Here we collect 9 sulfur-doped crystals that contain selenium. For each, the gap between filled and empty levels and distance to the site's neighbours were calculated with r2SCAN, using the unnamed plane-wave code.

```
crystal,crystal structure,defect,gap between filled and empty levels (eV),mean distance to neighbours (Å)
Ga4SnSb2Se,I-42m,"S-doped, cell of 32 atoms",0.00,2.5247
CdCuAgSnSe4,I-4,"S-doped, cell of 40 atoms",0.04,2.4602
Cu2ZnSnSe4,I-4,"S-doped, cell of 40 atoms",0.10,2.3479
Cu3PSe4,Pmn2_1,"S-doped, cell of 32 atoms",0.40,2.2460
InAgSe2,I-42d,"S-doped, cell of 40 atoms",0.42,2.5203
ZnCd5Hg2Se8,Cm,"S-doped, cell of 32 atoms",0.65,2.5611
GaAgSe2,I-42d,"S-doped, cell of 40 atoms",0.88,2.4250
MgPSe3,–,"S-doped, sheet, cell of 40 atoms",2.51,2.0398
MgSe,zinc blende,"S-doped, cell of 54 atoms",3.34,2.4825
```

For the gap between filled and empty levels, the two extremes are S-doped MgSe, at 3.34 eV, and S-doped Ga4SnSb2Se, at 0.00 eV. For this set of crystals, the distance to the site's neighbours and the gap between filled and empty levels vary without any clear link between them.